# Calculated longitudinal speed of sound and formation energy: crystals that contain palladium

Calculated longitudinal speed of sound and formation energy of 9 crystals that contain palladium are given below. Method: HSE06. Program: unnamed code.

```
crystal               longitudinal speed of sound (km/s)  formation energy (eV/atom)
In2Pd (antifluorite)                                 3.8                     -0.5412
InAuPd2 (P4/mmm)                                     4.1                     -0.5871
SrCuPdGe2 (I-4m2)                                    4.3                     -0.5741
PdGe (Pnma)                                          4.7                     -0.5728
Ta3Pd (Pm-3n)                                        4.8                     -0.2132
AlPd3 (I4/mcm)                                       4.9                     -0.8027
AlPd (CsCl type)                                     5.6                     -1.0491
Ba2ZrPdO6 (Fm-3m)                                    6.6                     -2.4280
BaSrZrPdO6 (F-43m)                                   6.9                     -2.4230
```

Of the crystals listed, Ta3Pd has the highest formation energy and Ba2ZrPdO6 the lowest. The table shows a tendency toward a lower longitudinal speed of sound in crystals with a higher formation energy. One exception: Ta3Pd, with formation energy -0.2132 eV/atom, has a longitudinal speed of sound of 4.8 km/s, while InAuPd2, with formation energy -0.5871 eV/atom, has 4.1 km/s. So Ta3Pd has the higher formation energy but its longitudinal speed of sound is higher.